# Crystals that contain aluminium: minimum direct gaps

The following table contains minimum direct gaps for 8 crystals that contain aluminium. The values were calculated with GPAW at the HSE06@PBE level. All crystal structures had first been relaxed with LDA before the values were calculated. The mean atomic mass given in the table is derived from the formula, not from the calculations.

| crystal | minimum direct gap (eV) | mean atomic mass (u) |
|---|---|---|
| Al2Ga3InN6 (Cm) | 3.2 | 38.50 |
| LuYAl2O6 (I-42m) | 5.7 | 41.38 |
| Al3GaSbAs3 (Cm) | 1.7 | 62.15 |
| AlB2N3 (P6_3mc) | 6.5 | 15.10 |
| AlAgO2 (R-3m) | 3.7 | 41.71 |
| Al2O3 (R3m) | 6.2 | 20.39 |
| LiAlSe2 (R-3m) | 2.9 | 47.97 |
| TaAlPb2O6 (P4/mmm) | 2.8 | 71.83 |

The largest minimum direct gap in the table is found for AlB2N3 (6.5 eV), the smallest for Al3GaSbAs3 (1.7 eV). Crystals with a larger minimum direct gap tend to have a lower mean atomic mass. Against this trend, the mean atomic mass of LuYAl2O6 (41.38 u) is higher than that of Al2Ga3InN6 (38.50 u), even though the minimum direct gap of LuYAl2O6 (5.7 eV) is larger than that of Al2Ga3InN6 (3.2 eV).

Such calculations give no indication of whether every one of these crystals can be made, and some of them exist only on paper.